The following table summarizes calculated minimum direct gaps for 9 crystals of two elements. The calculations employed HSEsol as implemented in VASP 6.6.1. Prior to these calculations, all structures had been relaxed using PBE. Values of the mean atomic mass follow from the formula of each crystal and are not calculation results.

```
crystal	structure	mean atomic mass (u)	minimum direct gap (eV)
RbI	CsCl type	106.2	4.4
GaSb	wurtzite	95.7	0.4
CuBr	zinc blende	71.7	2.0
PdP2	C2/c	56.1	1.4
GeO2	P4_2/mnm	34.9	3.0
Al2S3	R-3c	30.0	3.6
Al2O3	C2/m	20.4	6.5
Si3N4	I-43d	20.0	5.6
SiO2	I-4	20.0	7.5
```

The data indicate an inverse tendency: where the minimum direct gap is larger, the mean atomic mass is mostly lower. One departure from the trend concerns RbI and PdP2: the minimum direct gap of RbI is larger (4.4 eV versus 1.4 eV), yet its mean atomic mass (106.2 u) is higher than that of PdP2 (56.1 u). The mean minimum direct gap is 5.7 eV for the 3 crystals that contain oxygen and 2.9 eV for all others.